### The maximum gap near the Fermi level, outward shift of the neighbours, maximum shift of a host atom and maximum atomic spin moment of point defects in crystals that contain oxygen

The maximum gap near the Fermi level, outward shift of the neighbours, maximum shift of a host atom and maximum atomic spin moment of 9 point defects in crystals that contain oxygen were computed with LDA. The unnamed code was used for all runs, and the table shows the results.

| crystal | crystal structure | defect | max. gap near the Fermi level (eV) | mean outward shift of neighbours (Å) | max. shift of a host atom (Å) | max. spin moment of an atom (μB) |
|---|---|---|---|---|---|---|
| Ba3GeO5 | I4/mcm | Ba vacancy (10-fold site), cell of 35 atoms | 3.85 | 0.21 | 0.290 | 0.438 |
| AlGa2InO6 | R3 | Al vacancy, cell of 39 atoms | 2.73 | 0.20 | 0.330 | 0.308 |
| Be5CdO6 | Cm | Be vacancy (site 1 of 5), cell of 35 atoms | 2.97 | 0.18 | 0.204 | 0.266 |
| HfMnO3 | R3c | Mn vacancy, cell of 39 atoms | 0.30 | 0.17 | 0.247 | 3.784 |
| Ga3InCu4O8 | C2/m | Ga vacancy (site 1 of 2), cell of 31 atoms | 0.77 | 0.16 | 0.222 | 0.212 |
| Al3GaO6 | R3 | Al vacancy (site 3 of 3), cell of 39 atoms | 4.85 | 0.16 | 0.288 | 0.330 |
| ZrHfO4 | P-4m2 | Hf vacancy, +2.4% biaxial strain in the (001) plane, cell of 47 atoms | 3.45 | 0.10 | 0.253 | 0.514 |
| MgAl2O4 | spinel | Mg vacancy, cell of 27 atoms | 4.96 | 0.09 | 0.097 | 0.365 |
| NaIO4 | I4_1/a | I vacancy, cell of 23 atoms | 0.48 | -0.69 | 1.959 | 0.413 |

No clear link between the maximum atomic spin moment and the maximum shift of a host atom appears in these results. Of all crystals in the table, the Mn vacancy in HfMnO3 has the largest maximum atomic spin moment and the Ga vacancy in Ga3InCu4O8 the smallest.